We calculate the mean nearest-neighbour distance, formation energy and density of 11 crystals of three elements with PBEsol, running VASP 6.6.1, and collect the results in this table. Unlike the other columns, the mean atomic mass follows from the formula rather than from the calculations.

| crystal | structure | mean atomic mass (u) | mean nearest-neighbour distance (Å) | formation energy (eV/atom) | density (g/cm³) |
|---|---|---|---|---|---|
| Ta2HgMo | Heusler | 164.61 | 2.8320 | 0.2831 | 15.6 |
| Ag3Au2Pd3 | P4mm | 129.60 | 2.7922 | −0.0811 | 13.6 |
| HfVNi4 | Pmmn | 77.37 | 2.4651 | −0.3358 | 10.3 |
| VRuSb | half-Heusler | 91.26 | 2.5865 | −0.2103 | 8.5 |
| ZrHfSi2 | Pm | 81.47 | 2.5785 | −0.9631 | 8.0 |
| Hg8SeS7 | P3m1 | 119.26 | 2.5551 | −0.1738 | 7.6 |
| Zr6TiTe2 | P-62m | 94.49 | 2.8397 | −0.4789 | 7.4 |
| Sn4Se3S | Imma | 92.98 | 2.9157 | −0.4900 | 6.0 |
| Zn4TeSe3 | Cm | 78.25 | 2.4667 | −0.5761 | 5.5 |
| MgGeN2 | R3m | 31.24 | 1.8759 | −0.4939 | 4.3 |
| LaAlS3 | I-4m2 | 52.41 | 2.5079 | −1.4817 | 3.4 |

The table's largest mean nearest-neighbour distance belongs to Sn4Se3S (2.9157 Å), its smallest to MgGeN2 (1.8759 Å). The data show a tendency for the mean nearest-neighbour distance to follow the mean atomic mass, so crystals with a higher mean atomic mass mostly show a larger mean nearest-neighbour distance. Ag3Au2Pd3 and Sn4Se3S run against this tendency: Ag3Au2Pd3 has the higher mean atomic mass (129.60 u against 92.98 u), yet its mean nearest-neighbour distance is smaller (2.7922 Å against 2.9157 Å). A further exception involves Hg8SeS7 and VRuSb. Hg8SeS7 has the higher mean atomic mass (119.26 u against 91.26 u), but its mean nearest-neighbour distance is smaller (2.5551 Å against 2.5865 Å).